**Calculated mean nearest-neighbour distance, surface energy and work function across films that contain tin**

We calculated the mean nearest-neighbour distance, surface energy and work function of 10 films that contain tin. The method was PBEsol, and the program was the unnamed code. The results fill the table below.

```
crystal	crystal structure	film	mean nearest-neighbour distance (Å)	surface energy (J/m²)	work function (eV)
CoRu2Sn(110)	Heusler	6.5 Å	2.557	1.912	4.67
AuSn2(111)	fluorite	3.9 Å	2.865	0.453	4.25
NiSn(110)	Pnma	9.6 Å	2.506	1.456	4.45
Ni3Sn2Bi2(110)	C2/m	7.7 Å	2.552	0.944	4.38
Fe3Sn(0001)	P6_3/mmc	6.4 Å	2.487	1.678	4.67
CuAuSn2(10-10)	P-3m1	7.3 Å	2.628	0.858	4.25
In3Sn(010)	Cm	5.5 Å	2.876	0.407	4.19
NiPdSn4(101)	P4/mmm	14.6 Å	2.686	0.684	4.23
Cu3Sn(001)	Pmmn	4.8 Å	2.538	0.917	4.56
ZrHfSn(10-10)	P-62m	13.3 Å	2.886	1.978	3.93
```

In most cases, the crystal with the larger mean nearest-neighbour distance has the smaller work function. Not every crystal fits. CoRu2Sn(110) has a larger mean nearest-neighbour distance than NiSn(110), 2.557 Å against 2.506 Å. Yet its work function is larger, 4.67 eV against 4.45 eV.